Below are 7 crystals of space group P-3m1. For each, bulk modulus, elastic constant C13 and Debye temperature were computed with EAM in LAMMPS 22 Jul 2025.

```
crystal   bulk modulus (GPa)  C13 (GPa)  elastic Debye temperature (K)
Fe2Co3Pt              231.54        143                         388.45
Fe3Co2Pt              228.57        139                         390.45
Co5Pd                 183.38        126                         372.34
Fe3Co2Pd              184.68        110                         383.91
Fe3Co2Ni              167.54         87                         396.01
Al3Cu                  84.05         58                         366.56
TiAl5                  76.10         47                         359.21
```

Elastic constant C13 and bulk modulus go together, as a rule. A higher elastic constant C13 mostly comes with a higher bulk modulus. One exception is Co5Pd. Its elastic constant C13 is higher than that of Fe3Co2Pd, 126 GPa against 110 GPa. Yet its bulk modulus is lower, 183.38 GPa against 184.68 GPa. Down one group of the periodic table: Fe3Co2Ni 167.54 GPa, Fe3Co2Pd 184.68 GPa, Fe3Co2Pt 228.57 GPa. The bulk modulus rises at each step. Of the crystals, 4 contain iron. Their mean bulk modulus is 203.08 GPa, against 114.51 GPa for the others. No crystal in the table exceeds Fe2Co3Pt in bulk modulus, at 231.54 GPa. None falls below TiAl5, at 76.10 GPa.